**Shear modulus and band gap of crystals that contain strontium**

The table below lists the shear modulus and band gap of 8 crystals that contain strontium, as calculated with PBEsol in VASP 6.6.1. The mean atomic mass given in the table is derived from the composition rather than from the calculations. With PBEsol, band gaps typically come out smaller than measured.

```
crystal                shear modulus (GPa)  band gap (eV)  mean atomic mass (u)
BaSrZrTiO6 (Pmmm)                    101.3           2.27                 46.00
Sr2TiPbO6 (Fm-3m)                     73.6           1.92                 52.63
SrCa3Br2N2 (Pm)                       35.5           2.11                 49.46
Sr2CuAuO4 (C2/m)                      33.8           1.10                 62.47
SrAg3 (Cu3Au type)                    10.2           0.00                102.81
Sr3Ca4La (Im-3m)                       9.7           0.00                 70.26
SrPd2 (cubic Laves)                   38.3           0.00                100.15
BaSrHfSnO6 (P4_2/mmc)                100.5           3.47                 61.81
```

A higher shear modulus is usually accompanied by a larger band gap in this table. An exception is SrPd2 compared with Sr2CuAuO4. Its shear modulus is higher: 38.3 GPa versus 33.8 GPa. Its band gap is smaller: 0.00 eV versus 1.10 eV. Those 4 crystals in the table that contain oxygen average 77.3 GPa in shear modulus, while the others average 23.4 GPa.